Listed here are the minimum direct gap and mean nearest-neighbour distance of 9 films with (110) faces. All values were obtained from PBEsol calculations run in GPAW.

```
crystal        crystal structure    film  minimum direct gap (eV)  mean nearest-neighbour distance (Å)
Ge2N2O(110)               Cmc2_1   4.9 Å                     2.17                                 1.78
NaTlGeF6(110)              F-43m  11.7 Å                     5.23                                 1.97
BAs(110)             zinc blende  10.1 Å                     1.53                                 2.04
ScAlN2(110)               P4/mmm   6.4 Å                     1.29                                 2.07
AlAs(110)            zinc blende  12.0 Å                     1.49                                 2.45
LiI(110)               rock salt   4.3 Å                     3.83                                 2.70
ZrGeTe4(110)              Cmc2_1   7.7 Å                     0.60                                 2.71
SrSe(110)              rock salt  19.7 Å                     1.75                                 3.05
CsBr(110)              CsCl type  12.0 Å                     3.96                                 3.63
```

In this set of crystals, minimum direct gap and mean nearest-neighbour distance do not appear to be related in any clear way. The smallest mean nearest-neighbour distance is obtained for Ge2N2O(110) (1.78 Å) and the largest mean nearest-neighbour distance for CsBr(110) (3.63 Å).